# On the c-axis lattice thermal conductivity at 300 K and formation energy of crystals that contain gallium

This table collects calculated values of c-axis lattice thermal conductivity at 300 K and formation energy for 7 crystals that contain gallium. The calculations used PBEsol as implemented in the unnamed code.

```
crystal            c-axis lattice thermal conductivity at 300 K (W/(m K))  formation energy (eV/atom)
Ga3In5Sb8 (I-4m2)                                                    9.45                       -0.07
AlGa4N5 (I-4m2)                                                     74.88                       -0.75
Ga3AsP2 (P-4m2)                                                     26.95                       -0.37
Ga6Sb2AsP3 (P3m1)                                                    9.47                       -0.23
AlGa4P5 (I-4m2)                                                     32.83                       -0.44
Ga4SbAs2P (R3m)                                                     14.76                       -0.25
Zn2GaCuS4 (I-42m)                                                   19.97                       -0.72
```

Where the c-axis lattice thermal conductivity at 300 K is higher, the formation energy is usually lower. The tendency does not hold for Ga3AsP2 and Zn2GaCuS4. Although the c-axis lattice thermal conductivity at 300 K is higher for Ga3AsP2, at 26.95 W/(m K) compared with 19.97 W/(m K), its formation energy of -0.37 eV/atom is higher than the -0.72 eV/atom of Zn2GaCuS4. The formation energy ranges from -0.75 eV/atom for AlGa4N5 to -0.07 eV/atom for Ga3In5Sb8.